For 7 crystals of space group Cm, the minimum direct gap and effective electron mass were calculated with optB88-vdW using SIESTA, and the results are given below. The calculations used crystal structures that had been relaxed beforehand with r2SCAN. The column for mean atomic mass follows from the formula of each crystal and does not depend on the calculations.

| crystal | mean atomic mass (u) | minimum direct gap (eV) | electron mass (mₑ) |
|---|---|---|---|
| Ba2SrTi3O9 | 43.3 | 2.4 | 0.8 |
| GaB4As5 | 48.8 | 1.1 | 0.3 |
| AlGaIn2S5O | 50.3 | 0.7 | 0.2 |
| Ba4Y2ScAlSe10 | 88.3 | 1.8 | 0.5 |
| Ba4Y2ScInSe10 | 93.1 | 1.5 | 0.5 |
| Ba4Y2ScSbSe10 | 93.5 | 1.4 | 0.5 |
| ZnCdTe2 | 108.2 | 0.8 | 0.1 |

- The effective electron mass of Ba2SrTi3O9, 0.8 mₑ, is the largest value in the table, and that of ZnCdTe2, 0.1 mₑ, is the smallest.
- The minimum direct gap and the effective electron mass tend to rise together: a larger minimum direct gap usually goes with a larger effective electron mass.
- ZnCdTe2 goes against this tendency: its minimum direct gap is larger than that of AlGaIn2S5O (0.8 eV against 0.7 eV), yet its effective electron mass is smaller (0.1 mₑ against 0.2 mₑ).
- Grouping the crystals shows that the 4 which contain barium reach a mean effective electron mass of 0.6 mₑ, against 0.2 mₑ for the others.